For 7 crystals of space group P-4m2, we calculated the transverse speed of sound, elastic constant C44, elastic constant C12 and density with PET-MAD-S 1.6, using UPET 0.3.1, and collect the results in the following table.

```
crystal,transverse speed of sound (km/s),C44 (GPa),C12 (GPa),density (g/cm³)
TiVC2,4.3,88,128.76,4.2
Al3Ga3Cu2,1.9,11,60.44,5.9
Ga2PN,3.8,90,46.92,5.0
CuInS2,2.2,33,37.69,4.7
Co2NCl,2.4,17,33.86,5.6
Al2AsP,3.8,57,26.08,3.1
Al4As3P,3.5,54,25.16,3.4
```

Looking down the table, one sees that the elastic constant C44 mostly follows the transverse speed of sound: crystals with a higher transverse speed of sound usually have a higher elastic constant C44. A comparison of TiVC2 with Ga2PN runs against this tendency: TiVC2 has a higher transverse speed of sound (4.3 km/s against 3.8 km/s), and yet its elastic constant C44, 88 GPa, is lower than the 90 GPa of Ga2PN. The mean transverse speed of sound is 3.7 km/s for the 3 crystals that contain phosphorus and 2.7 km/s for all other entries.